For this report I calculated the volume per atom and density of 11 crystals of space group Pm-3n, using BLYP in the unnamed plane-wave code, and the results are gathered in the table below. With BLYP, calculated volumes are usually a little larger than measured, and the densities are correspondingly slightly too low.

```
crystal,volume per atom (Å³),density (g/cm³)
C,8.2,2.4
Fe,10.9,8.5
Os,15.5,20.4
Ti,17.9,4.4
Ag,19.9,9.0
Hf,23.2,12.8
Se,23.5,5.6
Bi,35.3,9.8
Tl,35.8,9.5
Sr,57.1,2.5
Cs,126.7,1.7
```

The density ranges from 1.7 g/cm³ for Cs up to 20.4 g/cm³ for Os. For these crystals, the volume per atom and the density seem to vary independently of each other. The density equals the mean atomic mass divided by the volume per atom, times 1.6605 when the mass is given in u and the volume in Å³, which gives the answer in g/cm³.